**Calculated formation energy and density of crystals that contain selenium**

The following table holds 17 crystals that contain selenium. For each of them the formation energy and density were calculated with r2SCAN+D3(BJ)-ATM, and the program used was the unnamed code.

```
crystal              formation energy (eV/atom)  density (g/cm³)
TaNbSe5 (P1)                              -0.59             6.00
Ga4Se3S (Cm)                              -0.71             4.74
Mo2Se3S (P-3m1)                           -0.82             6.35
As2SeSBrCl (Pm)                           -0.42             4.28
InCuSe2 (P-4m2)                           -0.54             5.75
ReMo3Se3S5 (P3m1)                         -0.78             6.30
In2SeS (P3m1)                             -0.70             5.01
Na2LiCuSe2 (P-6m2)                        -1.02             3.93
NbMoSe4 (Pmma)                            -0.86             6.50
Nb2Se3 (P2_1/m)                           -1.01             6.93
Ti3ReSe3S5 (P3m1)                         -1.07             5.00
Bi3Te2Se (P-3m1)                          -0.25             7.97
In8Ge2Sb4SeS (Amm2)                       -0.25             5.46
GaAuSe2 (I-42d)                           -0.37             7.27
WSe2 (P6_3/mmc)                           -0.62             9.09
In2Cu2SeS3 (C2)                           -0.65             5.08
In2Ag2SeS3 (C2)                           -0.59             5.13
```

The density and the formation energy do not appear to be related in any clear way here. The density ranges from 3.93 g/cm³ for Na2LiCuSe2 up to 9.09 g/cm³ for WSe2.